Young's modulus, Poisson's ratio and transverse speed of sound calculated for crystals of space group R3m that contain chlorine

For 9 crystals of space group R3m that contain chlorine, the Young's modulus, Poisson's ratio and transverse speed of sound were calculated with PET-MAD-S 1.6 using UPET and are given below. Only the chemical formula is needed for the mean atomic mass, so it is not a result of the calculations.

| crystal | Young's modulus (GPa) | Poisson's ratio | transverse speed of sound (km/s) | mean atomic mass (u) |
|---|---|---|---|---|
| Cs2SnBr3Cl3 | 13 | 0.30 | 1.145 | 81 |
| NaAgBrCl | 31 | 0.35 | 1.632 | 62 |
| CaSnNCl | 38 | 0.29 | 1.905 | 52 |
| NaLiBrCl | 39 | 0.26 | 2.332 | 36 |
| Na2Hf3Cl8 | 45 | 0.29 | 1.928 | 67 |
| Y2ClF | 68 | 0.29 | 2.546 | 58 |
| YZrHCl | 93 | 0.26 | 2.825 | 54 |
| LiScNCl | 113 | 0.25 | 3.880 | 25 |
| NaScNCl | 117 | 0.21 | 3.973 | 29 |

Crystals with a higher transverse speed of sound mostly have a higher Young's modulus as well. NaLiBrCl does not follow this tendency: its transverse speed of sound is higher than that of Na2Hf3Cl8 (2.332 km/s compared with 1.928 km/s), yet its Young's modulus is lower (39 GPa compared with 45 GPa). The mean Young's modulus is 28 GPa for the 3 crystals that contain bromine and 79 GPa for all others.